### Point defects in crystals that contain silicon, with calculated maximum gap near the Fermi level and maximum shift of a host atom

The table below gives maximum gap near the Fermi level and maximum shift of a host atom for 10 point defects in crystals that contain silicon, calculated with PBEsol using the unnamed code.

\begin{tabular}{lrrrr}
\hline
crystal & crystal structure & defect & max. gap near the Fermi level (eV) & max. shift of a host atom (Å) \\
\hline
SiO2 & P3\_121 & O vacancy, cell of 26 atoms & 5.435 & 0.67 \\
Mg2SiO4 & spinel & Mg-on-Si antisite, cell of 56 atoms & 4.885 & 0.26 \\
LuYSi2O7 & C2 & O interstitial, cell of 34 atoms & 4.285 & 0.97 \\
SiGeO4 & Cmmm & Li interstitial, −1.5\% biaxial strain in the (001) plane, cell of 25 atoms & 3.349 & 0.18 \\
SiGeSnN4 & Pm & Si-on-Sn antisite (site 1 of 2), cell of 28 atoms & 1.833 & 0.44 \\
TiSiN2O & Cc & O vacancy, cell of 29 atoms & 1.678 & 0.29 \\
SiGe5N8 & Pm & Ge interstitial, cell of 29 atoms & 1.631 & 0.46 \\
SnSiO4 & C222\_1 & Cu interstitial, cell of 25 atoms & 1.547 & 0.25 \\
GaCuSiSe4 & I-4 & Si vacancy, cell of 34 atoms & 1.022 & 0.79 \\
Si9Ge & Cm & Ge interstitial, cell of 31 atoms & 0.421 & 0.20 \\
\hline
\end{tabular}

In this table the maximum gap near the Fermi level and the maximum shift of a host atom show no clear relation. The maximum shift of a host atom ranges from 0.18 Å for the Li interstitial in SiGeO4 to 0.97 Å for the O interstitial in LuYSi2O7.